This table gives calculated minimum direct gaps for 10 crystals that contain calcium. The method is TPSS, and the program is VASP. The crystal structures had been relaxed with PBEsol before these calculations. The mean atomic mass is not a calculated result. It follows directly from the formula.

\begin{tabular}{lrr}
\hline
crystal & mean atomic mass (u) & minimum direct gap (eV) \\
\hline
CaZn2As2 (P-3m1) & 64 & 0.61 \\
CaZn2N2 (P-3m1) & 40 & 0.73 \\
CaTiFe2O6 (R3) & 30 & 0.92 \\
CaZn2P2 (P-3m1) & 47 & 1.21 \\
CaZnTeSe (R3m) & 78 & 1.47 \\
Ca4As2O (I4/mmm) & 47 & 1.48 \\
CaTi2SnO6 (Fm-3m) & 35 & 1.52 \\
CaTi2PbO6 (P4/mmm) & 44 & 1.61 \\
CaTe (P6\_3/mmc) & 84 & 2.68 \\
CaZr2PbO6 (P4/mmm) & 53 & 3.45 \\
\hline
\end{tabular}

The minimum direct gap ranges from 0.61 eV for CaZn2As2 to 3.45 eV for CaZr2PbO6. Knowing the minimum direct gap of a crystal here says little about its mean atomic mass. Among the 4 crystals that contain zinc, the mean minimum direct gap is 1.00 eV. The other crystals give a mean of 1.94 eV.